**Computed maximum atomic spin moment and change in volume per atom across point defects in crystals that contain aluminium**

This table covers 13 point defects in crystals that contain aluminium. It shows maximum atomic spin moment and change in volume per atom. Each value is a PBE result from the unnamed code.

```
crystal      crystal structure                      defect  max. spin moment of an atom (μB)  change in volume (%)
Al3Cu2PtIr2               Cmm2  Mn-doped, cell of 32 atoms                             3.315                -0.081
Al3BN4                  Cmc2_1  Fe-doped, cell of 48 atoms                             3.279                 0.338
Cr4AlCuS8                F-43m  Mn-doped, cell of 28 atoms                             2.646                -1.006
Mn2AlAs                   P2_1                    12.5% Si                             2.260                -0.814
TiTaAl4                   Amm2  Fe-doped, cell of 36 atoms                             1.937                -0.812
V3Al3C4O4                   Pm                     12.5% F                             1.121                 0.711
TiAlO3                     R-3  Pb-doped, cell of 40 atoms                             0.605                 3.481
TiAl2CoPt2                Amm2  Nb-doped, cell of 36 atoms                             0.526                 0.537
TaAlN2O                     Cc  Ti-doped, cell of 30 atoms                             0.445                -0.415
Sr6AlGaN6                  P-6   C-doped, cell of 28 atoms                             0.417                 1.006
YSc2Al2InN6                 P1                     8.33% C                             0.348                 0.761
Al4Co3Ni                 Im-3m   B-doped, cell of 32 atoms                             0.315                -0.870
AlGaIn2O6                P-6m2  Zn-doped, cell of 30 atoms                             0.089                -1.355
```

Knowing the maximum atomic spin moment of a crystal here does not help predict its change in volume per atom. At the top of the range is Pb-doped TiAlO3, with the largest change in volume per atom: 3.481 %. At the bottom is Zn-doped AlGaIn2O6, with -1.355 %.